## Comparing defect formation energy and maximum gap near the Fermi level among point defects in crystals that contain aluminium

Below, 8 point defects in crystals that contain aluminium are compared by their defect formation energy and maximum gap near the Fermi level, each calculated with r2SCAN+D3(BJ) as implemented in GPAW 26.7.0.

| crystal | crystal structure | defect | defect formation energy (eV) | max. gap near the Fermi level (eV) |
|---|---|---|---|---|
| Al2PN | R3m | P vacancy, cell of 51 atoms | 1.62 | 0.5 |
| Al2CdSnO6 | P-3m1 | O vacancy (next to 1 Al), cell of 29 atoms | 3.01 | 0.7 |
| Al2Te3 | R3 | Te vacancy (site 1 of 4), cell of 29 atoms | 0.85 | 1.0 |
| AlPSe4 | I222 | Se-on-P antisite, cell of 36 atoms | 2.38 | 1.1 |
| AlSe | C2/m | Al vacancy, cell of 35 atoms | 1.19 | 1.5 |
| Al4Se3S | Cm | S interstitial, cell of 33 atoms | -1.22 | 1.6 |
| ScAlCl6 | R3 | Al-on-Sc antisite, cell of 32 atoms | 2.70 | 4.2 |
| AlF3 | ReO3 type | H interstitial, cell of 33 atoms | 2.39 | 4.8 |

Among these crystals, the O vacancy in Al2CdSnO6 has the highest defect formation energy at 3.01 eV, while the S interstitial in Al4Se3S has the lowest at -1.22 eV. The maximum gap near the Fermi level does not follow the defect formation energy in any clear way across this set. The energies below are for neutral defects, where atoms are exchanged with the pure elements.